This table collects calculated volume per atom and effective electron mass for 10 crystals of space group P-3m1, obtained with LDA in SIESTA 5.4.2.

| crystal | volume per atom (Å³) | electron mass (mₑ) |
|---|---|---|
| Ba3SeS2 | 32.173 | 0.381 |
| Y2Ge2Te5 | 29.378 | 1.023 |
| Mg2In2Te2S3 | 25.297 | 0.273 |
| Mg2Sc2Te2S3 | 24.727 | 1.568 |
| Ca3P2 | 24.111 | 0.476 |
| Mg2Al2Te2S3 | 23.298 | 0.310 |
| Ca2MgSe3 | 22.868 | 0.389 |
| ZrSn2S6 | 21.536 | 0.610 |
| HfSn2S6 | 21.447 | 0.485 |
| YIn5N6 | 12.682 | 0.106 |

Across the table, knowing the volume per atom of a crystal says little about its effective electron mass. The largest effective electron mass in the table belongs to Mg2Sc2Te2S3 (1.568 mₑ), the smallest to YIn5N6 (0.106 mₑ). A mean effective electron mass of 0.793 mₑ holds for the 4 crystals that contain tellurium, and a mean of 0.408 mₑ for all others.

The results say nothing about whether all of these crystals can be made, and some of them exist only on paper.